Crystals of two elements: Fermi velocities

Below are Fermi velocities of 11 crystals of two elements. We calculated them with GPAW at the PBEsol+D3(BJ) level. The geometries come from an earlier relaxation with PBE+D3(BJ). The column for mean atomic mass comes from the formula alone.

| crystal | structure | mean atomic mass (u) | mean Fermi velocity (×10⁵ m/s) |
|---|---|---|---|
| GaN | WC type | 41.87 | 5.0 |
| GaS | rock salt | 50.89 | 9.0 |
| GaS | zinc blende | 50.89 | 3.7 |
| GaS | NiAs type | 50.89 | 8.5 |
| CuSe | zinc blende | 71.26 | 5.5 |
| CuSe | wurtzite | 71.26 | 5.0 |
| CuSe | P4/nmm | 71.26 | 4.9 |
| CuSe | NiAs type | 71.26 | 5.8 |
| CuBr2 | C2/m | 74.45 | 3.5 |
| CuTe | Pmmn | 95.57 | 6.8 |
| KI3 | I4/mmm | 104.95 | 6.6 |

We see no clear pattern between mean atomic mass and Fermi velocity in this set.